**Electron affinity and band gap across a set of films that contain oxygen**

We take 12 films that contain oxygen and compare their electron affinity and band gap, calculated with r2SCAN using the unnamed plane-wave code. The atoms sit where a prior PBEsol relaxation put them.

```
crystal             crystal structure    film  electron affinity (eV)  band gap (eV)
SrTaNO2(010)                   Pmc2_1  17.2 Å                    3.74           1.97
TiWO4(100)                       Imm2   8.0 Å                    3.20           0.24
TiCrO4(100)                    Pmn2_1   5.8 Å                    5.55           0.56
HfTiO4(010)                        Pc   9.9 Å                    4.13           3.48
Cd2H2BrClO2(11-20)               P3m1   5.5 Å                    3.95           3.23
MgZnO2(11-20)                    P3m1   6.5 Å                    3.29           2.57
Sc2Si2O7(110)                    C2/m   5.1 Å                    3.01           4.29
Y2O3(100)                        C2/m   4.5 Å                    1.64           3.60
Ag2O(111)                       Pn-3m  10.9 Å                    4.43           0.62
Sr2ZrHfO6(100)                   I4/m   8.6 Å                    1.91           4.20
HfGeO4(101)                    I4_1/a   8.8 Å                    2.55           3.97
CdSnO3(11-20)                     R-3   8.2 Å                    5.43           1.71
```

Looking at electron affinity, the range runs from 1.64 eV for Y2O3(100) up to 5.55 eV for TiCrO4(100). Electron affinity and band gap roughly move against each other: where the electron affinity is larger, the band gap is mostly smaller. The trend fails for HfTiO4(010) and TiWO4(100). HfTiO4(010) leads in electron affinity, 4.13 eV to 3.20 eV, and yet its band gap of 3.48 eV is larger than the 0.24 eV of TiWO4(100).